The table below collects the surface energy and mean nearest-neighbour distance for 16 films with (010) faces. Every value comes from a MACE-MPA-0 calculation carried out in MACE.

```json
[
  {"crystal": "NbVO5(010)", "crystal structure": "Cm", "film": "9.3 Å", "surface energy (J/m²)": 0.546, "mean nearest-neighbour distance (Å)": 1.771},
  {"crystal": "ZrGeO4(010)", "crystal structure": "P2_1/m", "film": "5.6 Å", "surface energy (J/m²)": 0.966, "mean nearest-neighbour distance (Å)": 1.849},
  {"crystal": "LaCO(010)", "crystal structure": "C2/m", "film": "4.0 Å", "surface energy (J/m²)": 0.908, "mean nearest-neighbour distance (Å)": 1.925},
  {"crystal": "HfTi3N4(010)", "crystal structure": "C2/m", "film": "4.6 Å", "surface energy (J/m²)": 2.770, "mean nearest-neighbour distance (Å)": 2.058},
  {"crystal": "Ti3CN2(010)", "crystal structure": "Immm", "film": "4.2 Å", "surface energy (J/m²)": 1.870, "mean nearest-neighbour distance (Å)": 2.104},
  {"crystal": "TaW2CN2(010)", "crystal structure": "Amm2", "film": "13.2 Å", "surface energy (J/m²)": 2.237, "mean nearest-neighbour distance (Å)": 2.140},
  {"crystal": "WP2(010)", "crystal structure": "Cmc2_1", "film": "5.5 Å", "surface energy (J/m²)": 1.120, "mean nearest-neighbour distance (Å)": 2.301},
  {"crystal": "Ni2SiGe(010)", "crystal structure": "Pmn2_1", "film": "5.3 Å", "surface energy (J/m²)": 1.495, "mean nearest-neighbour distance (Å)": 2.347},
  {"crystal": "AlNi2As(010)", "crystal structure": "Pmc2_1", "film": "5.6 Å", "surface energy (J/m²)": 0.759, "mean nearest-neighbour distance (Å)": 2.362},
  {"crystal": "Cu2Pt(010)", "crystal structure": "Immm", "film": "9.2 Å", "surface energy (J/m²)": 1.556, "mean nearest-neighbour distance (Å)": 2.591},
  {"crystal": "Ni3Sn3Bi(010)", "crystal structure": "Cm", "film": "10.2 Å", "surface energy (J/m²)": 0.868, "mean nearest-neighbour distance (Å)": 2.615},
  {"crystal": "WMo(010)", "crystal structure": "Cmmm", "film": "4.5 Å", "surface energy (J/m²)": 2.821, "mean nearest-neighbour distance (Å)": 2.639},
  {"crystal": "Cu2PdSn(010)", "crystal structure": "P2_1/m", "film": "6.6 Å", "surface energy (J/m²)": 0.817, "mean nearest-neighbour distance (Å)": 2.642},
  {"crystal": "Nb2WMo2(010)", "crystal structure": "Fmm2", "film": "6.8 Å", "surface energy (J/m²)": 2.579, "mean nearest-neighbour distance (Å)": 2.708},
  {"crystal": "MgZnCd2Te4(010)", "crystal structure": "Cm", "film": "9.2 Å", "surface energy (J/m²)": 0.188, "mean nearest-neighbour distance (Å)": 2.734},
  {"crystal": "In2Pd(010)", "crystal structure": "I4/mmm", "film": "7.3 Å", "surface energy (J/m²)": 0.526, "mean nearest-neighbour distance (Å)": 2.883}
]
```

No clear trend connects the surface energy with the mean nearest-neighbour distance here. The mean nearest-neighbour distance ranges from 1.771 Å for NbVO5(010) up to 2.883 Å for In2Pd(010). The surface energy hardly separates HfTi3N4(010) (2.770 J/m²) from WMo(010) (2.821 J/m²), while the mean nearest-neighbour distance does: 2.058 Å against 2.639 Å.